Using GPAW 26.7.0 with LDA, the lattice parameter a and density were computed for 8 crystals of space group F-43m that contain iridium. The table below summarises the results.

```
crystal,a (Å),density (g/cm³)
Li2GaIr,5.8762,9.03
MnCoIrGe,5.8331,12.67
TiAlIrW,6.1048,13.16
TaMnAlIr,6.0101,13.92
ZrGaIr4,7.2322,16.33
ZrZnIr4,7.2087,16.41
ZrInIr4,7.2932,16.69
ZrHgIr4,7.2869,18.21
```

The lattice parameter a and the density generally rose together: a larger lattice parameter a mostly went with a higher density. Compared with MnCoIrGe, Li2GaIr had a larger lattice parameter a, 5.8762 Å against 5.8331 Å, and yet a lower density, 9.03 g/cm³ against 12.67 g/cm³, contrary to the tendency.

The density ranged from 9.03 g/cm³ for Li2GaIr to 18.21 g/cm³ for ZrHgIr4. Splitting the table gave a mean density of 16.91 g/cm³ for the 4 crystals that contain zirconium and of 12.20 g/cm³ for the others. Calculations with LDA typically give slightly smaller volumes than measurement, and so slightly higher densities.